Crystals of space group Imm2: minimum direct gap and mean nearest-neighbour distance

This table contains minimum direct gap and mean nearest-neighbour distance of 11 crystals of space group Imm2. The values come from LDA calculations run in VASP. The mean atomic mass follows directly from the composition and is not a calculation result.

| crystal | minimum direct gap (eV) | mean nearest-neighbour distance (Å) | mean atomic mass (u) |
|---|---|---|---|
| Al2GaN3 | 3.36 | 1.8880 | 27.62 |
| Si2Ge3Sn | 0.51 | 2.4128 | 65.46 |
| Mg4PbSe5 | 1.63 | 2.5766 | 69.93 |
| B3SbAsP | 0.50 | 2.0521 | 43.35 |
| CrWMo2O12 | 0.41 | 1.7595 | 38.73 |
| YScGaN3 | 1.49 | 2.1748 | 40.93 |
| Hg4PbSe5 | 0.66 | 2.6562 | 140.44 |
| CsRbAl2BrCl5 | 1.87 | 2.6292 | 52.95 |
| Ta3N5 | 1.31 | 2.0082 | 76.61 |
| SrCaZr2O6 | 3.69 | 2.1299 | 40.61 |
| Ga2InP3 | 1.27 | 2.3628 | 57.86 |

Mean nearest-neighbour distance and mean atomic mass tend to move together here. Crystals with a larger mean nearest-neighbour distance mostly show a higher mean atomic mass. The tendency does not hold for CsRbAl2BrCl5 compared with Ta3N5. With mean nearest-neighbour distance values of 2.6292 Å and 2.0082 Å, their mean atomic masses are 52.95 u and 76.61 u, so the mean atomic mass of CsRbAl2BrCl5 is lower.